### Oxygen interstitials in crystals that contain phosphorus: maximum gap near the Fermi level and maximum shift of a host atom

Using VASP 6.6.1 at the PBE level, we calculated the maximum gap near the Fermi level and maximum shift of a host atom of 9 oxygen interstitials in crystals that contain phosphorus. The values are listed below.

\begin{tabular}{lrrrr}
\hline
crystal & crystal structure & defect & max. gap near the Fermi level (eV) & max. shift of a host atom (Å) \\
\hline
InP & wurtzite & O interstitial, cell of 37 atoms & 0.5 & 0.58 \\
Al2In3As2P3 & R3m & O interstitial, cell of 31 atoms & 0.6 & 0.51 \\
AlInAsP & R3m & O interstitial, cell of 29 atoms & 0.7 & 0.46 \\
AlGaIn2P4 & P-42m & O interstitial, cell of 33 atoms & 1.1 & 0.52 \\
Ga4AsP3 & P-43m & O interstitial, cell of 33 atoms & 1.2 & 0.49 \\
Al2In3P5 & R3m & O interstitial, cell of 31 atoms & 1.2 & 0.42 \\
Al5As3P2 & R3m & O interstitial, cell of 41 atoms & 1.3 & 0.39 \\
GaAlP2 & R3m & O interstitial, cell of 29 atoms & 1.5 & 0.45 \\
B6P & R-3m & O interstitial, cell of 29 atoms & 2.3 & 0.42 \\
\hline
\end{tabular}

As the maximum gap near the Fermi level becomes larger, the maximum shift of a host atom mostly becomes smaller, with some exceptions. The O interstitial in GaAlP2 and the O interstitial in Al2In3P5 go against this tendency. The maximum gap near the Fermi level is larger for the O interstitial in GaAlP2 (1.5 eV) than for the O interstitial in Al2In3P5 (1.2 eV), whereas the maximum shift of a host atom of the O interstitial in GaAlP2, 0.45 Å, is larger than that of the O interstitial in Al2In3P5, 0.42 Å. Of the crystals in the table, 5 contain indium. Their mean maximum gap near the Fermi level is 0.8 eV, whereas that of the rest is 1.6 eV. The O interstitial in B6P has the largest maximum gap near the Fermi level in the table, at 2.3 eV, whereas the smallest maximum gap near the Fermi level belongs to the O interstitial in InP, at 0.5 eV.